## Tabulated shear modulus, elastic constant C44 and density of states near the Fermi level for crystals that contain niobium

For 9 crystals that contain niobium, the shear modulus, elastic constant C44 and density of states near the Fermi level were computed with the unnamed plane-wave code using PBEsol. The values are collected in the table below.

| crystal | shear modulus (GPa) | C44 (GPa) | DOS within 0.2 eV of the Fermi level (states/eV per atom) |
|---|---|---|---|
| TiNb2Al (P4/mmm) | 41 | 62.41 | 1.02 |
| Nb2CoNi2Si4 (P3m1) | 57 | 73.31 | 0.75 |
| HfNbSiC (P4/mmm) | 106 | 71.61 | 0.42 |
| Nb2Si2CN (P4mm) | 135 | 131.62 | 0.33 |
| ZrHfNb2N4 (P3m1) | 169 | 143.96 | 0.31 |
| NbWSi4 (P4/mmm) | 170 | 207.54 | 0.24 |
| TaNb2CN2 (P3m1) | 208 | 183.47 | 0.40 |
| HfTaNb2C4 (I-4m2) | 223 | 182.56 | 0.31 |
| Nb2W2CN3 (P3m1) | 245 | 267.28 | 0.25 |

The table shows a general tendency for the elastic constant C44 to decrease with increasing density of states near the Fermi level, even if individual crystals depart from it. The tendency is not without exceptions. Thus TaNb2CN2 has a higher density of states near the Fermi level than ZrHfNb2N4 (0.40 states/eV per atom against 0.31 states/eV per atom), yet its elastic constant C44 is higher: 183.47 GPa compared with 143.96 GPa. No crystal in the table exceeds TiNb2Al in density of states near the Fermi level (1.02 states/eV per atom), and none falls below NbWSi4 (0.24 states/eV per atom). A mean density of states near the Fermi level of 0.34 states/eV per atom holds for the 5 crystals that contain carbon, and one of 0.58 states/eV per atom for all other entries.